Calculated mean nearest-neighbour distance, density and formation energy for crystals that contain nitrogen

I calculated the mean nearest-neighbour distance, density and formation energy of 18 crystals that contain nitrogen with rev-vdW-DF2 in VASP, and the table below lists the results. Unlike the other columns, the mean atomic mass needs no calculation, since the formula fixes it.

```
crystal,structure,mean atomic mass (u),mean nearest-neighbour distance (Å),density (g/cm³),formation energy (eV/atom)
HfNbCr2N2,P4mm,67.23,2.0968,9.7,-1.037
CrPb2N2,I4/mmm,98.88,2.0960,8.4,0.531
Nb3CN2,I4/mmm,53.12,2.1831,8.1,-1.023
TiMoN2,P-3m1,42.96,2.1385,7.3,-1.183
GaIn2N3,Cmcm,56.90,2.0495,6.9,-0.006
RuSnN2,R3m,61.95,2.0096,6.8,0.357
In2PN,P-3m1,68.66,2.5068,6.7,0.365
Sb4BrN,P3m1,96.83,2.7557,6.4,0.173
Ge2NF,Aem2,44.57,2.0039,5.0,-0.465
In2B3N5,Fmm2,33.21,1.5743,4.8,-0.398
GaB5Sb3N3,P-6m2,44.26,1.9944,4.7,1.196
Cu2NCl,P-6m2,44.14,2.0308,4.6,0.420
Ga2InBN4,P-6m2,40.14,1.8606,4.3,0.474
GaB5As2N4,P3m1,27.47,1.7544,4.0,-0.520
ScBN2,R3m,20.95,1.7051,3.5,-0.808
Al3B3SbN5,Amm2,25.43,1.6400,3.4,-0.408
MnBN2,P-6m2,23.44,1.6294,3.1,-0.081
CuSiH12N2O6,P-1,10.35,1.0887,2.5,-1.005
```

Where the density is higher, the mean atomic mass tends to be higher too, with some exceptions. Nb3CN2 does not fit this: its density is higher than that of Sb4BrN (8.1 g/cm³ against 6.4 g/cm³), yet its mean atomic mass is lower (53.12 u against 96.83 u). Sb4BrN has the heavier atoms of the two and is still less dense than Nb3CN2. The reason is that its atoms take up more room: 25.105 Å³ per atom against 10.866 Å³. I see the same kind of exception for TiMoN2 and In2PN. With 7.3 g/cm³, TiMoN2 has a higher density than In2PN with 6.7 g/cm³, but its mean atomic mass of 42.96 u is lower than the 68.66 u of In2PN. Its heavier atoms would make In2PN denser than TiMoN2, but the larger volume per atom of In2PN, 16.997 Å³ against 9.778 Å³, reverses this. The highest density here belongs to HfNbCr2N2, at 9.7 g/cm³. At the other end is CuSiH12N2O6, with 2.5 g/cm³.